## Maximum gap near the Fermi level and maximum atomic spin moment of zinc-doped crystals

For 6 zinc-doped crystals we now have maximum gap near the Fermi level and maximum atomic spin moment, calculated at the mBJ level in VASP 6.6.1. They are all in the table. The crystal structures were relaxed beforehand with PBEsol.

| crystal | crystal structure | defect | max. gap near the Fermi level (eV) | max. spin moment of an atom (μB) |
|---|---|---|---|---|
| YScAlN3 | P3m1 | Zn-doped, cell of 24 atoms | 1.292 | 0.1 |
| Al3GaO6 | R3 | Zn-doped, cell of 40 atoms | 6.101 | 0.1 |
| NaF | rock salt | Zn-doped, cell of 32 atoms | 5.756 | 0.5 |
| GePbB2O6 | R-3 | Zn-doped, cell of 40 atoms | 4.466 | 0.2 |
| CsLi2Cl3 | Cmcm | Zn-doped, cell of 24 atoms | 3.634 | 0.3 |
| Y3AlO6 | R3 | Zn-doped, cell of 40 atoms | 5.428 | 0.2 |

Of all crystals in the table, Zn-doped Al3GaO6 has the largest maximum gap near the Fermi level (6.101 eV) and Zn-doped YScAlN3 the smallest maximum gap near the Fermi level (1.292 eV). We see no clear connection between maximum gap near the Fermi level and maximum atomic spin moment for these crystals. The 3 crystals that contain oxygen have a mean maximum gap near the Fermi level of 5.332 eV. For the others the mean is 3.561 eV.